### Computed mean nearest-neighbour distance, density and formation energy for crystals of space group P-6m2

The table below lists the mean nearest-neighbour distance, density and formation energy of 7 crystals of space group P-6m2, as calculated with PBE+D3(BJ) in VASP.

```
crystal	mean nearest-neighbour distance (Å)	density (g/cm³)	formation energy (eV/atom)
NbSbS4	2.5602	4.7	-0.5458
NbSbTe2Se2	2.8404	7.1	-0.3430
NbBi2SbBr2	3.0077	8.5	-0.1191
NbSbTe4	2.9125	7.3	-0.1565
NbSbSe4	2.7033	6.4	-0.3802
CdPbSeS	2.6705	5.5	-0.3459
B6PN5	1.5315	2.3	-0.5248
```

In this table, sorting by density and sorting by mean nearest-neighbour distance produce identical orders. Going down the group for the one changing element, the mean nearest-neighbour distance increases consistently: NbSbS4 2.5602 Å, NbSbSe4 2.7033 Å, NbSbTe4 2.9125 Å.